Density and lattice parameter a of crystals of space group Pmmm that contain selenium

The table below lists the density and lattice parameter a of 9 crystals of space group Pmmm that contain selenium. I calculated all values with PBEsol in VASP 6.6.1.

| crystal | density (g/cm³) | a (Å) |
|---|---|---|
| SnPb2Se3 | 8.6 | 3.672 |
| Cd4Se3S | 6.9 | 3.938 |
| Cd4TeSe2S | 7.0 | 3.958 |
| Cd4TeSeS2 | 6.7 | 3.959 |
| Mg3HgTe2Se2 | 6.0 | 4.100 |
| Cd2Ge2Te3Se | 6.8 | 4.143 |
| Hg3SnTe2Se2 | 9.1 | 4.155 |
| Cd2Pb2Te3Se | 7.9 | 4.321 |
| HfSn3Se8 | 6.4 | 5.201 |

The largest lattice parameter a in the table belongs to HfSn3Se8 (5.201 Å), the smallest to SnPb2Se3 (3.672 Å). Among these crystals, knowing the density tells me little about the lattice parameter a.